The following values of the minimum direct gaps refer to 21 crystals that contain selenium and were obtained from PBEsol calculations performed with GPAW. The calculations start from structures that had already been relaxed at the r2SCAN level. While the other quantities are calculated, the mean atomic mass is fixed by the chemical formula.

```
crystal              minimum direct gap (eV)  mean atomic mass (u)
SnSe2O6 (Pa-3)                           2.8                  41.4
CaCu2SiSeS3 (Cm)                         1.7                  46.3
K5NaSe3 (P-62m)                          1.1                  50.6
Li2In2SeS3 (C2)                          2.0                  52.3
Zn4SeS3 (Pmm2)                           1.7                  54.6
Zn4SeS3 (P-43m)                          1.7                  54.6
Zn2SeS (P3m1)                            1.3                  60.4
SrMgSe2 (P4/mmm)                         0.8                  67.5
NaLuSeS (I4_1md)                         1.8                  77.2
In2Ag2SeS3 (C2)                          0.2                  77.6
Zn2GaAgSe4 (I-42m)                       0.7                  78.0
LiTa2AgSe6 (R3)                          0.8                  95.1
Cd4TeSe2S (Pmm2)                         0.3                  95.9
MgCd2Te2Se (Cm)                          0.9                  97.2
ZrHfSe4 (P2_1/m)                         0.7                  97.6
Re2MoSe4 (P1)                            1.2                 112.0
TlAg3Se2 (C2/m)                          0.4                 114.3
ZnCd3PbTe4Se (C222)                      0.7                 119.9
Pb2SeS (P4/mmm)                          0.3                 131.4
Pb3Se2S (Immm)                           0.3                 135.3
HgSe (P3_121)                            1.0                 139.8
```

The largest minimum direct gap in the table belongs to SnSe2O6 (2.8 eV), the smallest to In2Ag2SeS3 (0.2 eV). Taken as a whole, the data suggest that a higher mean atomic mass is usually accompanied by a smaller minimum direct gap. One departure from this pattern concerns HgSe and In2Ag2SeS3. The mean atomic mass of HgSe is higher (139.8 u against 77.6 u), while its minimum direct gap is larger (1.0 eV against 0.2 eV). Averaged over the 3 crystals that contain lead, the minimum direct gap is 0.4 eV. For the others it is 1.2 eV. Although the mean atomic mass of NaLuSeS (77.2 u) is close to that of Zn2GaAgSe4 (78.0 u), their minimum direct gap values, 1.8 eV and 0.7 eV, are distinctly different.